## Summary of volume per atom, density and formation energy in crystals of space group Cmmm

For 15 crystals of space group Cmmm, we calculated the volume per atom, density and formation energy with PBE, using GPAW 26.7.0, and collect the results here. No calculation is needed for the mean atomic mass, which the formula fixes.

```
crystal     mean atomic mass (u)  volume per atom (Å³)  density (g/cm³)  formation energy (eV/atom)
Hf3WO8                      70.6                  12.6              9.3                      -2.916
Ba3ZrSn2O9                  59.0                  14.7              6.7                      -2.556
NbWO4                       56.8                  11.6              8.1                      -2.178
TaWO4                       71.5                  11.6             10.2                      -2.170
VWO4                        49.8                  10.9              7.6                      -2.121
WMoO4                       57.3                  11.2              8.5                      -1.879
TiIrO4                      50.7                  10.9              7.8                      -1.844
Sc2AlInN4                   36.0                  11.1              5.4                      -1.054
Nb5MoN6                     53.7                  10.6              8.4                      -0.846
CoPt3Si8                    72.4                  15.5              7.8                      -0.427
TaNbGa6                     86.5                  16.1              8.9                      -0.245
TaNbW12                    177.1                  16.4             18.0                      -0.044
InCd                       113.6                  25.0              7.6                       0.030
AgMo                       101.9                  16.4             10.3                       0.497
AgW                        145.9                  16.8             14.4                       0.663
```

As the volume per atom rises, the mean atomic mass mostly rises too, though not in every case. Compare Sc2AlInN4 and Nb5MoN6: Sc2AlInN4 has the larger volume per atom, 11.1 Å³ against 10.6 Å³, yet its mean atomic mass of 36.0 u is lower than the 53.7 u found for Nb5MoN6. A further case is Ba3ZrSn2O9 against TaWO4. With 14.7 Å³, Ba3ZrSn2O9 has the larger volume per atom (against 11.6 Å³), but its mean atomic mass is lower, at 59.0 u compared with 71.5 u. For TaNbGa6 and TaNbW12, the volume per atom barely differs (16.1 Å³, 16.4 Å³), while the mean atomic mass does (86.5 u, 177.1 u).